Outward shift of the neighbours and maximum shift of a host atom in a set of point defects in crystals that contain arsenic

The table below lists the outward shift of the neighbours and maximum shift of a host atom of 7 point defects in crystals that contain arsenic, as calculated with GFN1-xTB in tblite.

| crystal | crystal structure | defect | mean outward shift of neighbours (Å) | max. shift of a host atom (Å) |
|---|---|---|---|---|
| In5As2P3 | Cm | P vacancy (site 1 of 3), cell of 29 atoms | -0.44 | 1.0 |
| AlAs | wurtzite | Al vacancy, cell of 47 atoms | -0.23 | 0.2 |
| Al2AsP | P3m1 | As-on-Al antisite (next to 1 As and 3 P), cell of 32 atoms | 0.05 | 0.4 |
| Al4GaAs5 | I-4 | As vacancy (next to 3 Al and 1 Ga), cell of 29 atoms | -0.49 | 0.9 |
| Ga2AsP | R3m | As vacancy, cell of 27 atoms | -0.29 | 0.5 |
| Ga6SbAs5 | Cm | Ga vacancy (site 6 of 6), cell of 23 atoms | -0.18 | 0.4 |
| Ga5InAsP5 | P3m1 | Ga-on-As antisite, cell of 48 atoms | 0.04 | 0.2 |

The outward shift of the neighbours is largest for the As-on-Al antisite in Al2AsP, at 0.05 Å, and smallest for the As vacancy in Al4GaAs5, at -0.49 Å. On the whole, the crystals with the larger maximum shift of a host atom are those with the smaller outward shift of the neighbours. Not every pair follows this pattern. For the As-on-Al antisite in Al2AsP the maximum shift of a host atom is 0.4 Å and for the Al vacancy in AlAs it is 0.2 Å, so the As-on-Al antisite in Al2AsP has the larger maximum shift of a host atom, yet the outward shift of the neighbours of the As-on-Al antisite in Al2AsP, 0.05 Å, is larger than the -0.23 Å of the Al vacancy in AlAs.